# Crystals with the rock-salt structure: lattice parameter a and density

Each row is one of 13 crystals with the rock-salt structure. The columns give lattice parameter a and density. Every value was calculated with LDA, using CP2K.

| crystal | a (Å) | density (g/cm³) |
|---|---|---|
| MnS | 4.8965 | 4.922 |
| InTe | 6.1205 | 7.022 |
| InF | 5.3408 | 5.834 |
| CrN | 4.0157 | 6.770 |
| AgF | 4.8110 | 7.567 |
| CsCl | 6.7710 | 3.602 |
| AsTe | 5.8355 | 6.769 |
| TlI | 6.7928 | 7.020 |
| CoO | 4.1281 | 7.075 |
| ZrSb | 5.7389 | 7.485 |
| AgBr | 5.6239 | 7.012 |
| ZnS | 4.9785 | 5.245 |
| ZnSe | 5.2323 | 6.693 |

At the top of the lattice parameter a range is TlI, with 6.7928 Å. At the bottom is CrN, with 4.0157 Å. In this set, the lattice parameter a does not follow the density in any clear way. Compare InTe and CoO. Their densities are 7.022 g/cm³ and 7.075 g/cm³, nearly equal. Their lattice parameters a are 6.1205 Å and 4.1281 Å, clearly apart.